Below are 8 films with (111) faces that contain iron with their work function, surface energy and net spin moment per atom. All values were calculated in VASP at the PBE level.

| crystal | crystal structure | film | work function (eV) | surface energy (J/m²) | net moment per atom (μB) |
|---|---|---|---|---|---|
| Fe(111) | bcc | 6.6 Å | 3.91 | 2.7 | 2.6 |
| Fe3Pt(111) | Cu3Au type | 6.5 Å | 4.82 | 1.9 | 2.3 |
| Fe3Pd(111) | Cu3Au type | 8.6 Å | 4.65 | 1.8 | 2.2 |
| Fe3Ni(111) | Cu3Au type | 8.3 Å | 4.79 | 2.1 | 2.2 |
| Fe3Ge(111) | Cu3Au type | 6.3 Å | 4.69 | 1.5 | 1.7 |
| Fe3Si(111) | Cu3Au type | 6.2 Å | 4.80 | 1.9 | 1.6 |
| FeNi3(111) | Cu3Au type | 10.2 Å | 5.02 | 2.0 | 1.2 |
| FePd3(111) | Cu3Au type | 6.7 Å | 4.96 | 1.4 | 1.0 |

In crystals whose net spin moment per atom is larger, the work function is mostly smaller. The trend fails for Fe3Pt(111) and Fe3Ge(111). Although the net spin moment per atom of Fe3Pt(111) is larger (2.3 μB, against 1.7 μB), its work function is larger, at 4.82 eV against 4.69 eV.